### Table: band gaps of crystals that contain sulfur

Listed below are the band gaps of 14 crystals that contain sulfur, as calculated with rSCAN in GPAW. The structures used here come from an earlier relaxation with r2SCAN. The column with the mean atomic mass needs no calculation, since the formula alone determines it.

```
crystal           structure  band gap (eV)  mean atomic mass (u)
CdPbS2                 P3m1           1.42                  95.9
Ag6AsPS6                 R3           1.38                  67.5
Sn2SeS                 R-3m           0.00                  87.1
V3S4                 P6_3/m           0.00                  40.2
Au3AsS3                 R3m           0.71                 108.9
NaScS2                 R-3m           2.04                  33.0
TaCu3S4               P-43m           2.08                  62.5
Cd6TeSeS4              P3m1           0.26                  84.1
InS                  I4/mcm           0.40                  73.4
AlCuS2                   P1           1.22                  38.7
Cu2ZnSnS4            Pmn2_1           0.40                  54.9
SrGeS3     cubic perovskite           0.00                  51.3
Cu2ZnSnS4             I-42m           0.34                  54.9
Cd4SeS3                  Pm           1.33                  78.1
```

Among the entries, 3 crystals contain tin. Their band gap averages 0.25 eV, and that of the other crystals 0.99 eV. The band gap does not follow the mean atomic mass in any clear way in this set.